None of the values in this table are measured. The lattice parameter a, density, formation energy and band gap of these 10 crystals of space group P3m1 come from RPBE calculations carried out in Quantum ESPRESSO. Keep in mind that RPBE tends to give band gaps below the measured values. Keep in mind that such calculations say nothing about whether every one of these crystals can actually be made, and some are known only on paper.

| crystal | a (Å) | density (g/cm³) | formation energy (eV/atom) | band gap (eV) |
|---|---|---|---|---|
| GeSn3 | 4.581 | 5.188 | 0.0535 | 0.000 |
| AlGaInSb3 | 4.539 | 4.827 | -0.1628 | 0.000 |
| Sn3C | 3.502 | 5.995 | 0.5572 | 0.000 |
| CdGeN2 | 3.361 | 6.151 | 0.4768 | 0.000 |
| ZnGeN2 | 3.235 | 5.636 | 0.1447 | 0.000 |
| TaNbN | 3.135 | 11.507 | -0.7193 | 0.000 |
| HfTi2CN2 | 3.130 | 8.093 | -1.3274 | 0.000 |
| TaWN | 3.076 | 15.972 | -0.2128 | 0.000 |
| AlInB2N4 | 2.980 | 4.757 | -0.1703 | 0.932 |
| AlBN2 | 2.882 | 3.234 | -0.7677 | 4.330 |

In most cases, going to a crystal with a larger band gap brings a smaller lattice parameter a.